Results on elastic constant C11, Debye temperature and lattice parameter a for crystals with the zinc-blende structure

Listed here are 7 crystals with the zinc-blende structure with their elastic constant C11, Debye temperature and lattice parameter a, each obtained from a MACE-MPA-0+D3(BJ) calculation in MACE.

| crystal | C11 (GPa) | elastic Debye temperature (K) | a (Å) |
|---|---|---|---|
| SiC | 349.3 | 1067.2 | 4.36 |
| MgSe | 65.6 | 261.7 | 5.93 |
| ZnO | 163.4 | 390.2 | 4.60 |
| CdTe | 44.9 | 139.7 | 6.55 |
| GaAs | 105.8 | 309.2 | 5.67 |
| AlAs | 119.9 | 362.7 | 5.67 |
| BSb | 194.2 | 388.2 | 5.27 |

For elastic constant C11, the range runs from 44.9 GPa for CdTe up to 349.3 GPa for SiC. Crystals with a higher elastic constant C11 mostly have a higher Debye temperature as well, though not in every case. The trend does not hold for BSb and ZnO. Although BSb has the higher elastic constant C11 (194.2 GPa against 163.4 GPa), its Debye temperature is lower: 388.2 K against 390.2 K.